Change in volume per atom and distance to the site's neighbours across a set of point defects in crystals that contain aluminium

VASP was used with r2SCAN to calculate change in volume per atom and distance to the site's neighbours. The calculations cover 13 point defects in crystals that contain aluminium. The table below gives the results.

| crystal | crystal structure | defect | change in volume (%) | mean distance to neighbours (Å) |
|---|---|---|---|---|
| Al5Ag2 | R-3m | 5% Cd | 1.46 | 2.88 |
| Al2In2Sb3As | Pm | Te-doped, cell of 32 atoms | 2.50 | 2.85 |
| TiTaAl6 | Cmmm | Nb-doped, cell of 32 atoms | 0.09 | 2.82 |
| Al | fcc | Zn-doped, cell of 27 atoms | -0.20 | 2.81 |
| Al5Mo | R-3c | As-doped, cell of 48 atoms | 0.30 | 2.80 |
| Al2GaSb3 | P3m1 | Cd-doped, cell of 24 atoms | 1.07 | 2.77 |
| AlInSbAs | R3m | Cd-doped, cell of 32 atoms | -0.58 | 2.71 |
| AlInAsP | Pmn2_1 | 25% Sn | 1.25 | 2.64 |
| Al3SbAsP | P3m1 | 8.33% Si | -0.44 | 2.50 |
| GaAlAs2 | Cm | 12.5% Si | -0.07 | 2.41 |
| Al2CS | R3m | 14.3% As | 1.30 | 2.38 |
| Sc3AlInN5 | Cm | Hf-doped, cell of 30 atoms | 0.15 | 2.21 |
| AlGa2N3 | P3m1 | 16.7% C | 2.04 | 2.01 |

Knowing the change in volume per atom of a crystal in this table says little about its distance to the site's neighbours. For Te-doped Al2In2Sb3As, the change in volume per atom is 2.50 %. No other crystal in the table reaches this value. At the other end, Cd-doped AlInSbAs has the smallest change in volume per atom, -0.58 %.